Calculated maximum shift of a host atom, outward shift of the neighbours and defect formation energy for a set of aluminium vacancies

This table gives calculated values of the maximum shift of a host atom, outward shift of the neighbours and defect formation energy for 9 aluminium vacancies. The calculations used MACE-MPA-0 and were carried out in MACE.

```
crystal   crystal structure                                                                 defect  max. shift of a host atom (Å)  mean outward shift of neighbours (Å)  defect formation energy (eV)
AlAs            zinc blende                                           Al vacancy, cell of 53 atoms                          0.217                                -0.217                         2.322
Ba5Al5Pb              P-6m2                             Al vacancy (4-fold site), cell of 32 atoms                          0.345                                -0.032                         1.259
AlInPt                I-4m2  Al vacancy, +3.6% biaxial strain in the (001) plane, cell of 23 atoms                          0.140                                -0.010                         1.805
TiAl2Co3               Pmma                             Al vacancy (site 1 of 2), cell of 23 atoms                          0.055                                -0.009                         3.168
AlIr              CsCl type                                           Al vacancy, cell of 63 atoms                          0.075                                 0.015                         2.422
AlBN2                  P3m1   Al vacancy, −1% biaxial strain in the (0001) plane, cell of 35 atoms                          0.162                                 0.018                         4.455
AlGaF6               P4/mmm                                           Al vacancy, cell of 31 atoms                          0.100                                 0.087                        17.454
AlIn3O6                  R3                                           Al vacancy, cell of 39 atoms                          0.230                                 0.213                        10.754
Al5GaAs6               Pmm2                             Al vacancy (site 1 of 3), cell of 23 atoms                          0.804                                 0.221                         3.291
```

The defect formation energy ranges from 1.259 eV for the Al vacancy in Ba5Al5Pb to 17.454 eV for the Al vacancy in AlGaF6. The table shows a tendency for the outward shift of the neighbours to increase along with the defect formation energy, such that crystals with a higher defect formation energy mostly have a larger outward shift of the neighbours. The Al vacancy in AlGaF6 and the Al vacancy in Al5GaAs6 do not follow the tendency. The defect formation energy is 17.454 eV for the Al vacancy in AlGaF6 and 3.291 eV for the Al vacancy in Al5GaAs6, so higher for the Al vacancy in AlGaF6, while the outward shift of the neighbours of the Al vacancy in AlGaF6 (0.087 Å) is smaller than that of the Al vacancy in Al5GaAs6 (0.221 Å). All defects considered are neutral, with energies given relative to the pure elements as the source and sink of atoms.